Below, 6 crystals of space group P4/nmm are listed together with their density of states near the Fermi level and mean nearest-neighbour distance. All values were computed in CP2K with LDA.

| crystal | DOS within 0.2 eV of the Fermi level (states/eV per atom) | mean nearest-neighbour distance (Å) |
|---|---|---|
| TiAg | 0.48 | 2.80 |
| CoAg2Sn | 0.47 | 2.67 |
| TiSi | 0.98 | 2.62 |
| TiCu | 0.58 | 2.54 |
| CaGeBP | 0.28 | 2.21 |
| ZrS | 0.60 | 2.57 |

With 2.80 Å, TiAg has the largest mean nearest-neighbour distance of all entries, whereas the mean nearest-neighbour distance of CaGeBP, 2.21 Å, is the smallest. Density of states near the Fermi level and mean nearest-neighbour distance do not appear to be related in any clear way here.